**Change in volume per atom and distance to the site's neighbours of point defects in crystals that contain tantalum**

This table lists the change in volume per atom and distance to the site's neighbours of 15 point defects in crystals that contain tantalum, which I calculated with PBEsol in VASP.

```
crystal     crystal structure                      defect  change in volume (%)  mean distance to neighbours (Å)
Ta                        bcc                    3.12% Zr                 0.576                             2.89
Ta2WSi6                  C222                    4.17% Sn                 1.780                             2.89
TaSi2                  P6_222  Ga-doped, cell of 27 atoms                 0.629                             2.85
Ti3TaSi4                 Pmmm                    16.7% Hf                 2.666                             2.84
TiTaAl4                  Amm2  Ga-doped, cell of 36 atoms                -0.111                             2.80
TaW                      Cmmm                    6.25% Fe                -0.941                             2.74
TaCu2AgSe4              P-42m  Sn-doped, cell of 32 atoms                 0.035                             2.58
TaNi2                  I4/mmm                      20% Ti                -1.143                             2.55
TaNbCN                   Pmm2                       25% P                 6.673                             2.46
ScTaO4                  I-4m2                        5% F                 0.758                             2.23
TaNbC2                   R-3m   V-doped, cell of 28 atoms                -1.161                             2.19
Ta2NbVN4                 P3m1                       25% W                -0.240                             2.15
LaTaO4                 Cmc2_1   F-doped, cell of 24 atoms                 0.348                             2.15
Ta2O5                    Pmmn                       10% F                 1.709                             2.14
LuYTa2O8                   C2  Ir-doped, cell of 24 atoms                -0.025                             1.94
```

In this table TaNbCN with 25% P reaches the largest change in volume per atom, 6.673 %, while V-doped TaNbC2 has the smallest change in volume per atom, -1.161 %. The distance to the site's neighbours and the change in volume per atom appear unrelated in this set of crystals.